## Calculated Poisson's ratio and volume per atom for crystals of space group I4mm that contain platinum

For 10 crystals of space group I4mm that contain platinum I have put together the Poisson's ratio and volume per atom below. None of these numbers are measured. They come from MACE-MPA-0 calculations run in MACE.

```
crystal    Poisson's ratio  volume per atom (Å³)
CoCuPt                0.31                13.114
CoNiPtSi6             0.39                14.207
FeCoPt                0.32                13.130
NiPt3Si4              0.34                13.819
CoPdPt                0.32                14.195
Pt3IrSi4              0.34                14.340
YZnPt                 0.40                19.777
Pt4SiGe3              0.38                15.761
CoPt3Si4              0.34                13.749
PdPt3Si4              0.33                14.340
```

YZnPt has the highest Poisson's ratio in the table, at 0.40. The lowest Poisson's ratio belongs to CoCuPt, at 0.31. On the whole, the volume per atom goes up with the Poisson's ratio: where the Poisson's ratio is higher, the volume per atom is mostly larger too. The tendency does not hold for NiPt3Si4 and PdPt3Si4. Although NiPt3Si4 has a higher Poisson's ratio (0.34 against 0.33), its volume per atom (13.819 Å³) is smaller than that of PdPt3Si4 (14.340 Å³).